This table lists 6 films with (11-20) faces with their band gap and maximum atomic spin moment. All values were calculated with HSE06 in VASP 6.6.1. For the crystal structures, a prior relaxation with PBEsol was used.

```
crystal          crystal structure                    film  band gap (eV)  max. spin moment of an atom (μB)
MnCdTe2(11-20)                P3m1                   6.8 Å           2.08                             4.498
MnHgTeSe(11-20)               P3m1                   4.4 Å           1.98                             4.485
Cs2TiPCl(11-20)              P-6m2                   6.4 Å           1.35                             0.850
Cr2SbTe(11-20)               P-6m2                   8.0 Å           0.00                             3.869
CrAgTe2(11-20)               P-3m1                   8.3 Å           0.00                             3.643
YTiC(11-20)                      –  7 Å, Ti at the surface           0.00                             0.830
```

On the whole, maximum atomic spin moment follows band gap: where the band gap is larger, the maximum atomic spin moment tends to be larger. One exception is Cs2TiPCl(11-20): its band gap is larger than that of Cr2SbTe(11-20) (1.35 eV against 0.00 eV), yet its maximum atomic spin moment is smaller, at 0.850 μB against 3.869 μB.